# Calculated surface energy, ionisation energy and mean nearest-neighbour distance of films that contain cadmium

Below are the surface energy, ionisation energy and mean nearest-neighbour distance of 16 films that contain cadmium. None of these numbers comes from experiment. They were all calculated in VASP at the PBEsol level.

```
crystal,crystal structure,film,surface energy (J/m²),ionisation energy (eV),mean nearest-neighbour distance (Å)
BaCdSbF(100),P4/nmm,6.8 Å,0.58,3.2,2.67
CdSb(001),Pbca,17.1 Å,0.32,4.4,2.79
Cd2Pb3Se5(010),C2/m,9.0 Å,0.28,4.6,2.81
CdPbTe2(11-20),R-3m,4.4 Å,0.21,4.9,2.83
MgCdSe2(11-20),R-3m,7.9 Å,0.61,5.1,2.60
CdSiN2(11-20),R3m,9.4 Å,0.42,5.1,1.82
Cd2AsI(11-20),R3m,6.7 Å,0.23,5.3,2.62
Cd2HgTe2Se(11-20),P3m1,4.5 Å,0.20,5.3,2.66
MgCdHgTe3(010),Imm2,4.6 Å,0.23,5.4,2.74
Cd4Te2SeS(010),Cm,6.6 Å,0.30,5.5,2.59
Zn4CdTe2Se3(11-20),R3m,6.2 Å,0.30,5.5,2.48
CdHgS2(100),Pca2_1,3.6 Å,0.24,5.5,2.45
Zn4CdSe5(11-20),R3m,8.1 Å,0.36,5.7,2.42
Cd5SeS4(100),Imm2,4.2 Å,0.34,5.9,2.46
MgCdS2(11-20),P3m1,6.1 Å,0.52,6.2,2.42
CdSeO4(100),Pmn2_1,13.1 Å,0.36,7.9,1.76
```

The mean nearest-neighbour distance and the ionisation energy tend to move in opposite directions in this table. A crystal with a larger mean nearest-neighbour distance will most often have a lower ionisation energy. A few may break the pattern. The trend does not hold for every pair. Compare Cd4Te2SeS(010) with CdSiN2(11-20). The mean nearest-neighbour distance of Cd4Te2SeS(010) is 2.59 Å, that of CdSiN2(11-20) is 1.82 Å. But the ionisation energy of Cd4Te2SeS(010) is higher, at 5.5 eV against 5.1 eV.

A further case is MgCdHgTe3(010) versus MgCdSe2(11-20). MgCdHgTe3(010) has the larger mean nearest-neighbour distance, 2.74 Å compared with 2.60 Å. Even so, its ionisation energy is higher. It comes to 5.4 eV, while MgCdSe2(11-20) has 5.1 eV. Compare BaCdSbF(100) and Cd2HgTe2Se(11-20). Their mean nearest-neighbour distance is nearly the same: 2.67 Å and 2.66 Å. Their ionisation energy is clearly not: 3.2 eV and 5.3 eV.